Crystals that contain lead compared by band gap and volume per atom

For 8 crystals that contain lead we computed the band gap and volume per atom at the PBE level in VASP 6.6.1. The results are given in the following table.

| crystal | structure | band gap (eV) | volume per atom (Å³) |
|---|---|---|---|
| Si8Ge6SnPb5 | Pm | 0.00 | 27.347 |
| BaSr2PbO | P4/mmm | 0.00 | 30.401 |
| Li4In2SnPb | R-3m | 0.00 | 20.580 |
| Hg5PbTe5Se | P3m1 | 0.00 | 37.602 |
| SnPbAs2 | R3m | 0.21 | 35.912 |
| Ba2SnPbO6 | C2/m | 0.34 | 15.634 |
| Sc2HfPbO6 | P4/mmm | 0.81 | 12.884 |
| BaZr2PbO6 | Pmm2 | 3.32 | 15.111 |

The 4 crystals that contain oxygen have a mean band gap of 1.12 eV, compared with 0.05 eV for the others. The band gap and the volume per atom mostly move in opposite directions here. A crystal with a larger band gap usually has a smaller volume per atom. One exception is SnPbAs2 compared with Li4In2SnPb: SnPbAs2 has the larger band gap of the two (0.21 eV against 0.00 eV), yet its volume per atom is larger (35.912 Å³ against 20.580 Å³).